Calculated change in volume per atom and distance to the site's neighbours for point defects in crystals that contain zinc

Below are the change in volume per atom and distance to the site's neighbours of 9 point defects in crystals that contain zinc. They were calculated with VASP 6.6.1, using PBEsol.

```
crystal     crystal structure                      defect  change in volume (%)  mean distance to neighbours (Å)
MgZnCu                   Imma                    8.33% Cd                −0.028                            2.968
Zn3Te2Se                   Cm                    5.56% Ga                 0.944                            2.655
RbZn4As3               P4/mmm   O-doped, cell of 32 atoms                −1.827                            2.610
BaZnAsF                P4/nmm                    12.5% Al                 0.529                            2.533
ZnTe                   P6_422                    16.7% As                −4.032                            2.461
Zn8TeS7                  P3m1                    4.17% Ga                 0.878                            2.456
MgZnO2                   P3m1                    16.7% Ga                 1.267                            1.975
MgZn3O4                  P3m1   N-doped, cell of 32 atoms                −0.181                            1.932
MgZn2Cd3O6               P3m1  Al-doped, cell of 36 atoms                −0.800                            1.821
```

The change in volume per atom showed no clear dependence on distance to the site's neighbours across the table. A similar distance to the site's neighbours did not mean a similar change in volume per atom: ZnTe with 16.7% As and Zn8TeS7 with 4.17% Ga had 2.461 Å and 2.456 Å, yet −4.032 % and 0.878 %.